Calculated mean nearest-neighbour distance and density for crystals of three elements

This table holds the calculated mean nearest-neighbour distance and density of 15 crystals of three elements. The calculations were done in UPET 0.3.1 at the PET-OMAD-S level. The mean atomic mass is taken from the formula of each crystal rather than from the calculations.

<table>
<tr><th>crystal</th><th>structure</th><th>mean nearest-neighbour distance (Å)</th><th>density (g/cm³)</th><th>mean atomic mass (u)</th></tr>
<tr><td>H4NF</td><td>P6_3mc</td><td>1.1522</td><td>1.029</td><td>6.17</td></tr>
<tr><td>Ti3GeO8</td><td>R3m</td><td>1.7743</td><td>2.043</td><td>28.69</td></tr>
<tr><td>Ca5Mg3C16</td><td>Fmmm</td><td>1.6218</td><td>2.104</td><td>19.40</td></tr>
<tr><td>ZrSiO4</td><td>C2</td><td>1.7036</td><td>2.180</td><td>30.55</td></tr>
<tr><td>YVO4</td><td>I4_1/a</td><td>1.8246</td><td>4.864</td><td>33.97</td></tr>
<tr><td>CaCo2O4</td><td>spinel</td><td>1.9553</td><td>5.027</td><td>31.71</td></tr>
<tr><td>AlInSe2</td><td>I4/mcm</td><td>2.7722</td><td>5.200</td><td>74.94</td></tr>
<tr><td>Na2Ag4S3</td><td>C2/m</td><td>2.5606</td><td>5.400</td><td>63.74</td></tr>
<tr><td>ScInO3</td><td>R32</td><td>2.0945</td><td>5.666</td><td>41.55</td></tr>
<tr><td>YZr2Ti</td><td>P3m1</td><td>3.0372</td><td>5.850</td><td>79.81</td></tr>
<tr><td>GaIn7N8</td><td>P3m1</td><td>2.1158</td><td>6.810</td><td>61.59</td></tr>
<tr><td>Y3MgTl2</td><td>P-3m1</td><td>3.1448</td><td>7.460</td><td>116.63</td></tr>
<tr><td>W2Si3Ge</td><td>Cm</td><td>2.5989</td><td>10.553</td><td>87.43</td></tr>
<tr><td>Sc2Pt3Si2</td><td>Pbam</td><td>2.5178</td><td>11.012</td><td>104.47</td></tr>
<tr><td>LiLu2Pt</td><td>Heusler</td><td>2.9490</td><td>11.607</td><td>137.99</td></tr>
</table>

The largest mean nearest-neighbour distance in the table belongs to Y3MgTl2, with 3.1448 Å, and the smallest to H4NF, with 1.1522 Å. In most cases, the crystal with the larger mean nearest-neighbour distance also has the higher mean atomic mass. This does not hold for AlInSe2 and Sc2Pt3Si2. The mean nearest-neighbour distance of AlInSe2 is larger (2.7722 Å against 2.5178 Å), but its mean atomic mass of 74.94 u is lower than the 104.47 u of Sc2Pt3Si2.